The following data cover 10 crystals that contain niobium. Their Young's modulus, maximum zone-centre phonon frequency without LO shift and density were calculated with PET-OMAD-S, using UPET. The mean atomic mass is not a calculated result but follows from the formula.

<table>
<tr><th>crystal</th><th>Young's modulus (GPa)</th><th>max. phonon at Γ, no LO shift (cm⁻¹)</th><th>density (g/cm³)</th><th>mean atomic mass (u)</th></tr>
<tr><td>Ti5NbN6 (C2/m)</td><td>388</td><td>618.41</td><td>6.070</td><td>35</td></tr>
<tr><td>Nb2BAs (P6_3/mmc)</td><td>280</td><td>611.39</td><td>7.718</td><td>68</td></tr>
<tr><td>TiNbSi4 (Amm2)</td><td>224</td><td>452.44</td><td>4.917</td><td>42</td></tr>
<tr><td>NbW2Si6 (C2/m)</td><td>355</td><td>391.44</td><td>8.470</td><td>70</td></tr>
<tr><td>HfNbSi4 (F222)</td><td>258</td><td>384.79</td><td>7.050</td><td>64</td></tr>
<tr><td>Ta2Nb3P5 (Amm2)</td><td>265</td><td>378.17</td><td>8.522</td><td>80</td></tr>
<tr><td>NbAl5 (R-3c)</td><td>193</td><td>370.58</td><td>3.956</td><td>38</td></tr>
<tr><td>MgNb3 (Pm-3n)</td><td>62</td><td>299.91</td><td>7.087</td><td>76</td></tr>
<tr><td>NbMo (P2_1/m)</td><td>163</td><td>240.44</td><td>9.610</td><td>94</td></tr>
<tr><td>NbTe4 (P4/mcc)</td><td>68</td><td>227.14</td><td>6.979</td><td>121</td></tr>
</table>

Where the maximum zone-centre phonon frequency without LO shift is higher, the Young's modulus is generally higher too. TiNbSi4 is an exception: its maximum zone-centre phonon frequency without LO shift is higher than that of Ta2Nb3P5 (452.44 cm⁻¹ against 378.17 cm⁻¹), yet its Young's modulus is lower (224 GPa against 265 GPa). The values of maximum zone-centre phonon frequency without LO shift span the interval between NbTe4, with 227.14 cm⁻¹, and Ti5NbN6, with 618.41 cm⁻¹.